Computed transverse speed of sound and elastic constant C11 of crystals that contain gallium

Calculations with SevenNet-0 in SevenNet supplied the transverse speed of sound and elastic constant C11 of the 15 crystals that contain gallium shown in the table.

| crystal | transverse speed of sound (km/s) | C11 (GPa) |
|---|---|---|
| AlGa2N3 (P3m1) | 4.26 | 344.7 |
| YGa3N4 (Pm-3m) | 3.98 | 328.3 |
| ScGaO3 (R32) | 3.94 | 315.5 |
| GaN (rock salt) | 3.72 | 300.9 |
| AlGaIn2O6 (R3) | 3.33 | 293.9 |
| LaYGa2O6 (P-3m1) | 3.00 | 191.8 |
| AlGa2P3 (P3m1) | 2.88 | 117.1 |
| AlGa3In2P6 (P3m1) | 2.68 | 108.4 |
| NbGa10Mo (R-3) | 1.22 | 91.9 |
| Al2Ga5Sb4As3 (R3m) | 2.00 | 74.5 |
| Al2GaSb3 (P3m1) | 1.95 | 70.9 |
| Ga4Sb3P (P-43m) | 1.77 | 61.2 |
| GaIn6Sb7 (R3m) | 1.53 | 55.1 |
| ZnAlGaSe4 (I-4) | 2.12 | 53.3 |
| GaInSb2 (P3m1) | 1.53 | 51.1 |

The elastic constant C11 and the transverse speed of sound tend to rise together in this table. Take NbGa10Mo and ZnAlGaSe4. The elastic constant C11 of NbGa10Mo is higher, 91.9 GPa against 53.3 GPa, but its transverse speed of sound, 1.22 km/s, is lower than that of ZnAlGaSe4, 2.12 km/s.

A mean transverse speed of sound of 3.99 km/s applies to the 3 crystals that contain nitrogen, while the rest average 2.33 km/s. The transverse speed of sound ranges from 1.22 km/s for NbGa10Mo to 4.26 km/s for AlGa2N3.